Table contents: elastic constant C11, longitudinal speed of sound and bulk modulus of 8 crystals that contain calcium, from PBEsol calculations performed with GPAW.

| crystal | structure | C11 (GPa) | longitudinal speed of sound (km/s) | bulk modulus (GPa) |
|---|---|---|---|---|
| CaLiAlAg | F-43m | 60.0 | 4.100 | 47.4 |
| CaLi4MgSi2 | R3m | 90.1 | 5.603 | 28.6 |
| CaCd2Sb2 | P-3m1 | 85.4 | 3.443 | 46.0 |
| CaTiO3 | cubic perovskite | 368.9 | 9.237 | 190.5 |
| CaAuAs | half-Heusler | 96.5 | 3.570 | 69.9 |
| Ca2SbCl | P3m1 | 46.8 | 3.759 | 29.5 |
| CaAg2S2 | P-3m1 | 113.9 | 4.562 | 71.2 |
| K2Ca2BiAs | P4mm | 41.5 | 3.158 | 20.3 |

Among the listed crystals, bulk modulus is highest for CaTiO3 (190.5 GPa) and lowest for K2Ca2BiAs (20.3 GPa). The data show a general trend of elastic constant C11 rising with bulk modulus. CaLiAlAg deviates from this trend: its bulk modulus (47.4 GPa) exceeds that of CaLi4MgSi2 (28.6 GPa), yet its elastic constant C11 (60.0 GPa) is lower than that of CaLi4MgSi2 (90.1 GPa).